**Results for crystals that contain gallium: elastic constant C44, minimum optical phonon frequency and volume per atom**

For 6 crystals that contain gallium I calculated the elastic constant C44, minimum optical phonon frequency and volume per atom with PBE, using ABINIT 10.8.3. The results are in the table. Unlike the other columns, the mean atomic mass came from the formula alone.

```
crystal   structure  C44 (GPa)  mean atomic mass (u)  min. optical phonon at Γ (cm⁻¹)  volume per atom (Å³)
Al5GaN6        P31m      106.9                  24.1                           202.42                  10.8
GaN        wurtzite       88.9                  41.9                           136.20                  11.8
GaB3P4        P-43m      125.5                  28.3                           181.60                  13.8
AlGaInP3       P3m1       36.3                  50.7                            67.47                  22.7
AlGaSbP        P3m1       28.7                  62.4                            62.67                  25.1
AlGaSbAs       P3m1       26.9                  73.3                            52.15                  26.8
```

Of all the crystals in the table, GaB3P4 came out with the highest elastic constant C44, 125.5 GPa, while AlGaSbAs came out with the lowest elastic constant C44, 26.9 GPa. The mean atomic mass and the elastic constant C44 tended to move in opposite directions: where the mean atomic mass was higher, the elastic constant C44 was mostly lower. One exception was GaB3P4: its mean atomic mass was higher than that of Al5GaN6 (28.3 u against 24.1 u), yet its elastic constant C44 was higher (125.5 GPa against 106.9 GPa).